### Computed values of band gap, effective hole mass and effective electron mass for crystals of 5 elements

Calculations with vdW-DF-C09 in SIESTA yield the band gap, effective hole mass and effective electron mass of 7 crystals of 5 elements, which the table collects. The geometries come from an earlier relaxation with PBEsol. The mean atomic mass requires no calculation of the crystal. It follows from the formula alone.

```
crystal       structure  band gap (eV)  hole mass (mₑ)  electron mass (mₑ)  mean atomic mass (u)
Tl2SnPbIBr5        Pmmm          0.530             0.1                0.12                 126.1
K2SnPbIBr5         Pmmm          0.642             0.1                0.14                  93.1
Rb2SnPbIBr5        Pmmm          0.674             0.1                0.14                 102.3
Y2Sc2AlGaN6          C2          0.699             0.4                0.32                  37.4
ZrHfTiGeO8           Pm          1.828             1.8                0.80                  43.2
YTaSiGeO8           I-4          3.398             1.6                1.85                  41.5
Ca2MgP2H4O10        P-1          5.609             2.9                0.47                  17.4
```

The largest effective electron mass in the table belongs to YTaSiGeO8, the smallest effective electron mass to Tl2SnPbIBr5. The effective electron mass and the band gap mostly rise together: crystals with a larger effective electron mass usually show a larger band gap. The tendency does not hold for ZrHfTiGeO8 and Ca2MgP2H4O10. Although ZrHfTiGeO8 has a larger effective electron mass (0.80 mₑ, compared with 0.47 mₑ), its band gap is smaller: 1.828 eV against 5.609 eV. The mean effective electron mass is 1.04 mₑ for the 3 crystals that contain oxygen and 0.18 mₑ for the others.

Some of these crystals exist only on paper, and calculations of this kind do not reveal which of them can be made.